The table below lists the effective hole mass, effective electron mass, minimum optical phonon frequency and Young's modulus of 10 crystals that contain aluminium, all of which were calculated with PBEsol in the unnamed plane-wave code.

| crystal | structure | hole mass (mₑ) | electron mass (mₑ) | min. optical phonon at Γ (cm⁻¹) | Young's modulus (GPa) |
|---|---|---|---|---|---|
| Sr3Al2O6 | I4/mmm | 1.1 | 0.550 | 98.7 | 186.08 |
| AlGaP2S8 | C2 | 0.7 | 0.746 | 56.7 | 40.81 |
| Al4GaN5 | R3m | 0.7 | 0.380 | 109.2 | 290.35 |
| AlInS2 | C2/c | 0.5 | 0.190 | 25.1 | 28.85 |
| AlGaP2Se8 | C2 | 0.5 | 0.569 | 38.8 | 34.17 |
| Sc3AlGaN5 | Cm | 0.5 | 0.351 | 100.1 | 343.61 |
| Al3AsP2 | P-4m2 | 0.3 | 0.301 | 70.8 | 110.97 |
| Al4SbAs3 | Cm | 0.3 | 0.164 | 56.0 | 89.00 |
| AlGa2AsP2 | C222_1 | 0.2 | 0.342 | 84.6 | 118.77 |
| YAlN2 | P-6m2 | 0.2 | 0.136 | −351.9 | 143.06 |

Looking across the table, the minimum optical phonon frequency and the Young's modulus mostly move together, so that a higher minimum optical phonon frequency usually comes with a higher Young's modulus. The comparison between AlGaP2S8 and YAlN2 runs the other way. Although the minimum optical phonon frequency of AlGaP2S8 is higher, at 56.7 cm⁻¹ against −351.9 cm⁻¹, its Young's modulus is lower, at 40.81 GPa against 143.06 GPa. Sr3Al2O6 and Sc3AlGaN5 have almost the same minimum optical phonon frequency (98.7 cm⁻¹ and 100.1 cm⁻¹), yet their Young's modulus differs clearly, at 186.08 GPa and 343.61 GPa. Of all the entries, Al4GaN5 shows the highest minimum optical phonon frequency, namely 109.2 cm⁻¹, and YAlN2 the lowest, namely −351.9 cm⁻¹. For the phonon frequencies collected here, a negative number marks an imaginary frequency. When one appears, the structure in this form is not a stable one.